## Lattice parameter c and volume per atom of crystals with the hcp structure

For 10 crystals with the hcp structure, the lattice parameter c and volume per atom were calculated with PW91. The calculations were run in SIESTA, and the results are collected in the table. PW91 usually gives volumes slightly larger than measured ones, and so densities that are slightly too low.

| crystal | c (Å) | volume per atom (Å³) |
|---|---|---|
| Ni | 4.07 | 10.90 |
| Ru | 4.30 | 13.85 |
| Tc | 4.41 | 14.58 |
| Pd | 4.64 | 15.36 |
| Pt | 4.77 | 15.82 |
| Zn | 4.78 | 14.48 |
| Ag | 4.82 | 18.11 |
| Mg | 5.15 | 22.89 |
| Sc | 5.15 | 24.40 |
| Na | 6.02 | 36.58 |

The largest volume per atom in the table is found for Na (36.58 Å³), the smallest for Ni (10.90 Å³). When the crystals are compared by lattice parameter c, those with the larger values are mostly found to have a larger volume per atom too. An exception is found for Zn and Pd: the lattice parameter c of Zn is larger (4.78 Å against 4.64 Å), yet its volume per atom is smaller (14.48 Å³ against 15.36 Å³).